## Overview of minimum direct gap and formation energy in crystals that contain germanium

Values of minimum direct gap and formation energy were calculated for 14 crystals that contain germanium using PBEsol in GPAW 26.7.0 and are tabulated here. Mean atomic masses are taken from the chemical formulas, not from the calculations.

```json
[
  {"crystal": "Si3Ge2Sn", "structure": "P3m1", "minimum direct gap (eV)": 0.2, "formation energy (eV/atom)": 0.087, "mean atomic mass (u)": 58},
  {"crystal": "Ru8Si7Ge", "structure": "R3", "minimum direct gap (eV)": 0.3, "formation energy (eV/atom)": -0.631, "mean atomic mass (u)": 67},
  {"crystal": "Si7Ge5", "structure": "Pmm2", "minimum direct gap (eV)": 0.4, "formation energy (eV/atom)": 0.023, "mean atomic mass (u)": 47},
  {"crystal": "GePbTeS", "structure": "R3m", "minimum direct gap (eV)": 0.4, "formation energy (eV/atom)": -0.294, "mean atomic mass (u)": 110},
  {"crystal": "V4Co4SiGe3", "structure": "P-43m", "minimum direct gap (eV)": 1.0, "formation energy (eV/atom)": -0.490, "mean atomic mass (u)": 57},
  {"crystal": "HfGeSO2", "structure": "P4/mmm", "minimum direct gap (eV)": 1.0, "formation energy (eV/atom)": -1.707, "mean atomic mass (u)": 63},
  {"crystal": "Ba3GeSe4", "structure": "P4/mmm", "minimum direct gap (eV)": 1.2, "formation energy (eV/atom)": -1.470, "mean atomic mass (u)": 100},
  {"crystal": "ZrTi2GeO8", "structure": "Cmm2", "minimum direct gap (eV)": 1.6, "formation energy (eV/atom)": -2.810, "mean atomic mass (u)": 32},
  {"crystal": "TiGe3O8", "structure": "Cmmm", "minimum direct gap (eV)": 1.8, "formation energy (eV/atom)": -2.069, "mean atomic mass (u)": 33},
  {"crystal": "TiGe3O8", "structure": "C2/m", "minimum direct gap (eV)": 1.9, "formation energy (eV/atom)": -2.071, "mean atomic mass (u)": 33},
  {"crystal": "Si5GeC6", "structure": "P31m", "minimum direct gap (eV)": 2.2, "formation energy (eV/atom)": -0.140, "mean atomic mass (u)": 24},
  {"crystal": "HfTiGe2O8", "structure": "I-4", "minimum direct gap (eV)": 2.7, "formation energy (eV/atom)": -2.478, "mean atomic mass (u)": 42},
  {"crystal": "Ca2GeO4", "structure": "I4/mmm", "minimum direct gap (eV)": 3.8, "formation energy (eV/atom)": -2.556, "mean atomic mass (u)": 31},
  {"crystal": "Zr3GeO8", "structure": "I-42m", "minimum direct gap (eV)": 4.2, "formation energy (eV/atom)": -3.104, "mean atomic mass (u)": 40}
]
```

At 4.2 eV, the minimum direct gap of Zr3GeO8 is the largest in the set. The minimum direct gap of Si3Ge2Sn, 0.2 eV, is the smallest. In general, a higher formation energy goes with a smaller minimum direct gap in this table. The tendency does not hold for Si5GeC6 and HfGeSO2. Although Si5GeC6 has a higher formation energy (−0.140 eV/atom against −1.707 eV/atom), its minimum direct gap is larger (2.2 eV against 1.0 eV). Crystals that contain oxygen, 7 in total, average 2.4 eV in minimum direct gap, compared with 0.8 eV for the remaining ones.